### Point defects in crystals that contain magnesium and their maximum shift of a host atom and defect formation energy

Calculations with SevenNet-l3i5 in SevenNet provided the maximum shift of a host atom and defect formation energy for the 11 point defects in crystals that contain magnesium in the following table.

```
crystal	crystal structure	defect	max. shift of a host atom (Å)	defect formation energy (eV)
MgTiO3	C2/m	O vacancy (4-fold site), cell of 29 atoms	0.18	5.49
MgGeN2	Pna2_1	Ge interstitial, cell of 33 atoms	1.20	6.57
LiMgN	Imm2	F interstitial, −2.4% biaxial strain in the (110) plane, cell of 25 atoms	0.10	-1.87
MgZnSe2	R3m	Zn interstitial, cell of 29 atoms	0.14	1.69
Mg4HfTiO8	C2/m	O vacancy (next to 1 Hf and 3 Mg), cell of 27 atoms	0.13	7.08
Mg2BiO4	spinel	C interstitial, cell of 29 atoms	1.56	-0.19
Mg3ZnO4	R-3m	O vacancy (next to 3 Mg and 3 Zn), cell of 31 atoms	0.15	5.18
MgZn4Cd3O8	P3m1	Zn interstitial, cell of 33 atoms	1.57	1.77
Mg2Zn4Te3Se3	P3m1	Se vacancy (site 2 of 3), cell of 35 atoms	1.11	2.96
MgTe	Imm2	He interstitial, +0.5% biaxial strain in the (110) plane, cell of 33 atoms	0.04	-0.01
Mg5ZnO6	Cmmm	Zn-on-Mg antisite (site 2 of 3), cell of 24 atoms	0.03	2.79
```

At 1.57 Å, the maximum shift of a host atom of the Zn interstitial in MgZn4Cd3O8 is the largest in the table, while the Zn-on-Mg antisite in Mg5ZnO6 has the smallest, 0.03 Å. No clear connection between maximum shift of a host atom and defect formation energy appears in these data. Defect energies refer to neutral defects, with atoms exchanged with the pure elements.